**Mean nearest-neighbour distances of crystals that contain copper**

For 16 crystals that contain copper, the mean nearest-neighbour distances were calculated with EAM using LAMMPS, and the results are collected in the table. The mean atomic mass was derived from the formula of each crystal rather than calculated.

| crystal | structure | mean nearest-neighbour distance (Å) | mean atomic mass (u) |
|---|---|---|---|
| CoNi2Cu | I-4m2 | 2.509 | 60 |
| NiCu5 | Cmmm | 2.539 | 63 |
| Co3NiCu | Imm2 | 2.490 | 60 |
| Fe2Ni2CuPt3 | Pmmm | 2.530 | 110 |
| AlCu4Ag | Pm | 2.601 | 65 |
| Fe3Co2Cu7 | P-4m2 | 2.539 | 61 |
| Fe3Cu5 | Pmm2 | 2.522 | 61 |
| Al5Cu | P4/mmm | 2.779 | 33 |
| CoCu2Ag | P2 | 2.633 | 73 |
| Co3Ni2Cu3 | P-6m2 | 2.342 | 61 |
| Al4CuPt | I422 | 2.611 | 61 |
| TiCu2Ag | F-43m | 2.703 | 71 |
| Fe2CoCu | P4/mmm | 2.547 | 59 |
| AlCu7 | R-3m | 2.550 | 59 |
| Al5Cu3 | Pm | 2.711 | 41 |
| Al4CuPt3 | R3 | 2.564 | 95 |

Al5Cu gave the largest mean nearest-neighbour distance of all the crystals listed (2.779 Å), and Co3Ni2Cu3 gave the smallest mean nearest-neighbour distance (2.342 Å). No clear connection between the mean atomic mass and the mean nearest-neighbour distance was found in this set.